## Computed values of substitution energy, density of states near the Fermi level and distance to the site's neighbours for germanium-doped crystals

Values of substitution energy, density of states near the Fermi level and distance to the site's neighbours are given for 14 germanium-doped crystals. All were obtained from PBEsol calculations performed with the unnamed plane-wave code.

```
crystal   crystal structure                      defect  substitution energy (eV)  DOS within 0.4 eV of the Fermi level (states/eV per atom)  mean distance to neighbours (Å)
AlSi2O6                C222  Ge-doped, cell of 36 atoms                     1.430                                                        0.6                             1.73
Al2NiO4              spinel  Ge-doped, cell of 56 atoms                     3.651                                                        0.4                             1.91
RuO2               P4_2/mnm  Ge-doped, cell of 24 atoms                    -1.389                                                        0.7                             1.92
YSi2               I4_1/amd  Ge-doped, cell of 30 atoms                     0.132                                                        0.4                             2.43
Co                      hcp  Ge-doped, cell of 36 atoms                    -0.578                                                        1.0                             2.49
TiNiSi                 Pnma  Ge-doped, cell of 24 atoms                     0.497                                                        0.5                             2.49
SrGa2Au2               Cmme  Ge-doped, cell of 30 atoms                     0.111                                                        0.4                             2.60
In2Pt          antifluorite  Ge-doped, cell of 24 atoms                     0.341                                                        0.4                             2.64
TiTaSi4                Amm2  Ge-doped, cell of 30 atoms                     0.459                                                        0.4                             2.64
TiAl                 P4/mmm  Ge-doped, cell of 32 atoms                    -0.484                                                        0.9                             2.80
Nb3In                 Pm-3n  Ge-doped, cell of 32 atoms                    -1.275                                                        1.3                             2.85
Ti2GaN             P6_3/mmc  Ge-doped, cell of 32 atoms                    -0.140                                                        0.4                             2.86
Hf5Si3             P6_3/mcm  Ge-doped, cell of 48 atoms                     0.145                                                        0.5                             2.88
AcN                wurtzite  Ge-doped, cell of 48 atoms                     2.636                                                        0.3                             2.95
```

The distance to the site's neighbours ranges from 1.73 Å for Ge-doped AlSi2O6 to 2.95 Å for Ge-doped AcN. The density of states near the Fermi level does not vary in any consistent way with the distance to the site's neighbours among these crystals. For the 3 crystals that contain oxygen, the distance to the site's neighbours averages 1.85 Å. The remaining crystals average 2.69 Å.

Only neutral defects are treated, and the energies assume that atoms are exchanged with the pure elements.